Calculations with PBEsol in the unnamed plane-wave code provided the maximum shift of a host atom and density of states near the Fermi level of the 10 point defects in crystals that contain tantalum in the table.

| crystal | crystal structure | defect | max. shift of a host atom (Å) | DOS within 0.4 eV of the Fermi level (states/eV per atom) |
|---|---|---|---|---|
| TiTaC2 | R-3m | Ti-on-Ta antisite, cell of 28 atoms | 0.02 | 0.3 |
| TaCo3Ni3Mo | Amm2 | Ta-on-Co antisite (site 1 of 2), cell of 32 atoms | 0.19 | 0.8 |
| Ta6AlSiC4 | P-6m2 | Ta vacancy (site 2 of 3), cell of 47 atoms | 0.11 | 0.3 |
| TaNbC2 | Pmma | Nb-on-Ta antisite, cell of 32 atoms | 0.01 | 0.4 |
| Hf2Ta3NbN6 | P-6m2 | B interstitial, cell of 49 atoms | 1.55 | 0.3 |
| TaAlCu2 | P4/mmm | Al vacancy, cell of 31 atoms | 0.08 | 0.6 |
| TiTa2NbCo8 | P3m1 | Co vacancy (site 3 of 4), cell of 35 atoms | 0.14 | 1.4 |
| TaMoN2 | P-6 | Ta vacancy (6-fold site), cell of 35 atoms | 0.11 | 0.4 |
| TaW5Mo2 | Pm | W vacancy (next to 1 Mo, 1 Ta and 6 W), cell of 31 atoms | 0.09 | 0.5 |
| TaWN2 | Pmm2 | W-on-Ta antisite, cell of 32 atoms | 0.02 | 0.4 |

Within this table, the maximum shift of a host atom cannot be inferred from the density of states near the Fermi level. The two show no clear trend.